Listed below are the mean nearest-neighbour distance and density of states near the Fermi level of 7 films that contain phosphorus. None of the values is taken from experiment: each was calculated with rev-vdW-DF2, with CP2K 2026.2 used for the runs.

```
crystal	crystal structure	film	mean nearest-neighbour distance (Å)	DOS within 0.2 eV of the Fermi level (states/eV per atom)
NiSi2AsP2(010)	–	11 Å, As at the surface	2.2856	0.42
Hf2Ge2SbP(100)	–	8 Å, P at the surface	2.6838	0.61
NiSi2SbP2(010)	–	11 Å, Sb at the surface	2.3319	0.43
NiSi2P3(010)	–	11 Å, P at the surface	2.2468	0.41
InP(110)	rock salt	3.9 Å	2.5740	0.32
WP2(100)	C2/m	14.9 Å	2.4181	0.46
SnP(100)	–	12 Å, Sn at the surface	2.6274	0.31
```

For the crystals listed here, the density of states near the Fermi level cannot be predicted from the mean nearest-neighbour distance in any clear way. The density of states near the Fermi level ranges from 0.31 states/eV per atom for SnP(100) to 0.61 states/eV per atom for Hf2Ge2SbP(100).